Crystals of space group R-3m compared by transverse speed of sound, maximum zone-centre phonon frequency without LO shift and Poisson's ratio

The table covers 10 crystals of space group R-3m. Each row gives transverse speed of sound, maximum zone-centre phonon frequency without LO shift and Poisson's ratio as calculated with PBEsol, using the unnamed plane-wave code.

```
crystal   transverse speed of sound (km/s)  max. phonon at Γ, no LO shift (cm⁻¹)  Poisson's ratio
PdIrO2                                2.12                                 674.4             0.39
Ta3Mo2                                2.45                                 236.4             0.33
Sc4InN5                               5.13                                 639.2             0.22
Sc4AlN5                               6.05                                 691.4             0.21
YTaC2                                 4.13                                 676.4             0.21
Sc4GaN5                               5.21                                 661.2             0.24
LuZrN2                                4.14                                 565.7             0.20
Ti3Co4Ag                              2.42                                 303.3             0.39
Mg2Ni3B                               3.82                                 419.6             0.27
Cu3AgO2                               1.30                                 624.5             0.44
```

The transverse speed of sound and the Poisson's ratio mostly run against each other. A higher transverse speed of sound usually comes with a lower Poisson's ratio. Against this tendency, Sc4GaN5 has a higher transverse speed of sound than YTaC2 (5.21 km/s against 4.13 km/s) and yet a higher Poisson's ratio (0.24 against 0.21). The mean transverse speed of sound is 5.46 km/s among the crystals that contain scandium (there are 3) and 2.91 km/s among the others.